This table gives calculated gap between filled and empty levels and substitution energy for 11 point defects in crystals that contain tellurium. The calculations used HSE06 and were run in VASP.

| crystal | crystal structure | defect | gap between filled and empty levels (eV) | substitution energy (eV) |
|---|---|---|---|---|
| Cd4Te3S | Pmm2 | Br-doped, cell of 32 atoms | 0.000 | 0.808 |
| CuAgHgGeTe4 | I-4 | Na-doped, cell of 40 atoms | 0.000 | -0.828 |
| MgHgTe2 | I-42d | As-doped, cell of 40 atoms | 0.000 | 1.853 |
| GeTe | R3m | Pb-doped, cell of 54 atoms | 0.896 | -0.517 |
| MgTe | wurtzite | Mo-doped, cell of 48 atoms | 1.305 | 3.897 |
| PbTe | rock salt | Ni-doped, cell of 32 atoms | 1.355 | 1.065 |
| SrRuTeO6 | P312 | F-doped, cell of 27 atoms | 1.415 | -0.365 |
| Ga2Te5 | I4/m | Al-doped, cell of 56 atoms | 1.669 | -0.359 |
| ZnTe | wurtzite | Mg-doped, cell of 36 atoms | 2.184 | -0.767 |
| BeTe | zinc blende | S-doped, cell of 54 atoms | 2.742 | -0.717 |
| Sr5TeSe4 | I4/m | S-doped, cell of 40 atoms | 2.942 | 0.022 |

Of all entries, Mo-doped MgTe has the highest substitution energy (3.897 eV) and Na-doped CuAgHgGeTe4 the lowest substitution energy (-0.828 eV). Sorting by substitution energy leaves the gap between filled and empty levels scattered without a visible pattern. Defect energies refer to neutral defects, with atoms exchanged with the pure elements.